The table below lists the mean nearest-neighbour distance, formation energy and density of 19 crystals of space group Pmn2_1 that contain sulfur, all calculated with PBE+D3(BJ) in VASP.

```
crystal   mean nearest-neighbour distance (Å)  formation energy (eV/atom)  density (g/cm³)
SbAsS3                                  2.411                     −0.2766             4.36
Sb4Se5S                                 2.656                     −0.2831             5.83
WMoTe3S                                 2.616                     −0.3174             8.47
Sb4Se3S3                                2.601                     −0.3186             5.44
Sb2TeSI2                                2.819                     −0.4409             5.75
Sn2SeS3                                 2.607                     −0.4826             4.89
Sb2SeSI2                                2.764                     −0.5073             5.65
ReMoSeS3                                2.407                     −0.6257             7.19
WMoSe3S                                 2.489                     −0.6948             7.90
VWTeS3                                  2.419                     −0.7423             6.79
WMoTeS3                                 2.452                     −0.7533             7.29
WS2                                     2.413                     −0.7615             7.73
WMoS4                                   2.409                     −0.7935             6.41
VMoTeS3                                 2.413                     −0.7963             5.53
Mo2TeS3                                 2.450                     −0.8066             6.06
W2SeS3                                  2.428                     −0.8455             8.32
TaIrS4                                  2.391                     −0.8860             7.46
Mo2SeS3                                 2.419                     −0.9241             5.67
Nb2TeS3                                 2.511                     −0.9841             5.53
```

No clear pattern connects density with formation energy across the table.